Listed here are 20 crystals that contain gallium together with their volume per atom, formation energy and density, each value having been calculated at the PBEsol level in VASP.

| crystal | structure | volume per atom (Å³) | formation energy (eV/atom) | density (g/cm³) |
|---|---|---|---|---|
| AlGaInTe3 | C2/m | 26.147 | −0.25 | 6.3 |
| MnGa4FeO8 | F-43m | 10.638 | −1.73 | 5.8 |
| ZnGa2 | fluorite | 17.798 | 0.03 | 6.4 |
| Ga3Cd5 | Pmmm | 20.047 | 0.06 | 8.0 |
| GaIn3SbP3 | Pm | 26.163 | −0.14 | 5.0 |
| GaIn6P7 | R3 | 24.552 | −0.23 | 4.7 |
| ScGa2Mo | Pmm2 | 16.708 | −0.20 | 7.0 |
| GaFeO3 | R3c | 9.975 | −1.51 | 5.8 |
| Al2GaSbN4 | Pm | 12.432 | −0.59 | 5.0 |
| Y2GaInN4 | Pm | 15.517 | −0.88 | 5.6 |
| ZnGa2S4 | I-4 | 20.362 | −0.75 | 3.9 |
| GaIn4As3P2 | R3m | 26.002 | −0.19 | 5.2 |
| Al5GaP6 | Pm | 20.415 | −0.54 | 2.6 |
| AlGa3As2N2 | Fmm2 | 16.218 | −0.26 | 5.3 |
| Ba2VGaO6 | Fm-3m | 12.248 | −2.58 | 6.7 |
| ScGaN2 | Pmc2_1 | 12.675 | −1.14 | 4.7 |
| LaGa3 | Cu3Au type | 21.223 | −0.49 | 6.8 |
| VGaCo2 | Pm-3m | 11.563 | −0.29 | 8.6 |
| NaGaSi2O6 | C2/c | 10.569 | −2.55 | 3.8 |
| GaSb3N4 | P3m1 | 18.009 | 0.36 | 5.7 |

Among the crystals in the table, GaIn3SbP3 has the largest volume per atom, at 26.163 Å³, while GaFeO3 has the smallest, at 9.975 Å³. As a rule, those crystals whose volume per atom is larger also have a formation energy that is higher. Not every pair follows the trend. AlGaInTe3, whose volume per atom is larger than that of GaSb3N4 (26.147 Å³ versus 18.009 Å³), has a formation energy of −0.25 eV/atom, which is lower than the 0.36 eV/atom found for GaSb3N4. Similarly, whereas ZnGa2S4 has a larger volume per atom than AlGa3As2N2 (20.362 Å³ and 16.218 Å³ respectively), the formation energy of ZnGa2S4 is lower than that of AlGa3As2N2, with values of −0.75 eV/atom and −0.26 eV/atom.